### Computed distance to the site's neighbours and change in volume per atom of selenium-doped crystals

For 7 selenium-doped crystals, the distance to the site's neighbours and change in volume per atom given here come from LDA calculations run in CP2K.

```
crystal	crystal structure	defect	mean distance to neighbours (Å)	change in volume (%)
Cu3TeS3Cl	R3m	Se-doped, cell of 32 atoms	2.358	0.206
Bi2Sb4Te9	P-1	Se-doped, cell of 30 atoms	2.853	-0.986
InN	wurtzite	Se-doped, cell of 48 atoms	2.089	0.151
AlAs	wurtzite	Se-doped, cell of 36 atoms	2.523	0.153
CdGeAs2	I-42d	Se-doped, cell of 32 atoms	2.614	0.909
Si	Cmcm	Se-doped, cell of 36 atoms	2.511	0.634
ZnS	zinc blende	Se-doped, cell of 32 atoms	2.394	0.989
```

The change in volume per atom and the distance to the site's neighbours show no clear relation in this table. The change in volume per atom barely separates Se-doped InN (0.151 %) from Se-doped AlAs (0.153 %). The distance to the site's neighbours does: 2.089 Å against 2.523 Å. Among these crystals, the largest change in volume per atom belongs to Se-doped ZnS and the smallest change in volume per atom to Se-doped Bi2Sb4Te9.